### Degree of spin polarisation near the Fermi level, volume per atom and net spin moment per atom across crystals of space group Fm-3m

Below are 13 crystals of space group Fm-3m. The degree of spin polarisation near the Fermi level, volume per atom and net spin moment per atom in the table come from r2SCAN calculations run in VASP 6.6.1.

| crystal | degree of spin polarisation (%) | volume per atom (Å³) | net moment per atom (μB) |
|---|---|---|---|
| Cs2NaVCl6 | 100.0 | 27.56 | 0.200 |
| NaMoF6 | 100.0 | 17.69 | 0.125 |
| FeAu7 | 65.1 | 17.12 | 0.411 |
| CoSnF6 | 100.0 | 15.80 | 0.375 |
| HfFeIr6 | 31.5 | 14.69 | 0.449 |
| Ba2WMoO6 | 92.0 | 13.55 | 0.200 |
| Sr2CrPbO6 | 100.0 | 13.06 | 0.200 |
| CoWPb2O6 | 100.0 | 12.61 | 0.300 |
| Sr2CrSnO6 | 100.0 | 12.32 | 0.200 |
| Ca2CoWO6 | 100.0 | 11.82 | 0.300 |
| Mg2FeF6 | 93.8 | 11.43 | 0.489 |
| AlFe6SnC2 | 45.6 | 11.38 | 1.139 |
| Sr2CrGeO6 | 100.0 | 11.17 | 0.200 |

There is a tendency for the net spin moment per atom to be smaller where the degree of spin polarisation near the Fermi level is higher. Compare CoSnF6 with Ba2WMoO6: at 100.0 % against 92.0 %, the degree of spin polarisation near the Fermi level of CoSnF6 is higher, while its net spin moment per atom of 0.375 μB is larger than the 0.200 μB of Ba2WMoO6. The extremes of the net spin moment per atom are AlFe6SnC2 at 1.139 μB and NaMoF6 at 0.125 μB.